We look at 19 films with (010) faces. The table gives their surface energy, density of states near the Fermi level and work function. The values were calculated in GPAW 26.7.0 with PBEsol.

```
crystal          crystal structure    film  surface energy (J/m²)  DOS within 0.2 eV of the Fermi level (states/eV per atom)  work function (eV)
RhIrO4(010)                   Cmmm  12.7 Å                  1.320                                                       0.65                 6.2
Si4GeC3(010)                    Cm   4.8 Å                  1.482                                                       0.31                 5.0
NiAs2(010)                    Pnnm  11.5 Å                  1.192                                                       0.48                 4.9
Al3CoNiPt(010)                Amm2   4.1 Å                  1.847                                                       0.73                 4.9
NbMo(010)                     Cmmm  11.4 Å                  2.743                                                       0.84                 4.6
TaW2Si4Ge2(010)                 Cm   4.6 Å                  2.150                                                       0.59                 4.6
Ta2SeC(010)                   Imm2   8.1 Å                  2.334                                                       0.56                 4.6
ZrNb3(010)                    Cmmm   7.2 Å                  2.002                                                       1.45                 4.5
Ta3CN2(010)                   Amm2  13.7 Å                  3.498                                                       0.38                 4.5
NbMn(010)                     Cmmm   6.7 Å                  2.263                                                       1.12                 4.4
InAgBi(010)                   Imm2   4.2 Å                  0.510                                                       0.76                 4.4
WMoSi4(010)                 P2_1/m   9.0 Å                  2.471                                                       0.46                 4.4
NiPdSiGe(010)               Pmc2_1   5.9 Å                  1.831                                                       0.51                 4.3
Sc3CoC4(010)                  Immm   8.6 Å                  2.691                                                       0.70                 4.1
Hf3TiN2(010)                  Amm2  15.0 Å                  2.567                                                       0.70                 3.6
Ti4CN3(010)                   C2/m   6.0 Å                  3.257                                                       0.51                 3.6
SrScSi2Sn2(010)               Amm2   8.5 Å                  0.636                                                       0.47                 3.6
Na6ZnSn2(010)                 C2/m   8.1 Å                  0.438                                                       0.38                 3.2
ZrTiSi2(010)                Pmn2_1  20.1 Å                  2.692                                                       0.48                 2.7
```

Of all the crystals, ZrNb3(010) has the highest density of states near the Fermi level. It is 1.45 states/eV per atom. At the other end stands Si4GeC3(010), with 0.31 states/eV per atom. The density of states near the Fermi level and the work function show no clear relation in this table. 3 crystals in the table contain niobium. Their mean density of states near the Fermi level is 1.14 states/eV per atom. The other crystals have a mean density of states near the Fermi level of 0.54 states/eV per atom.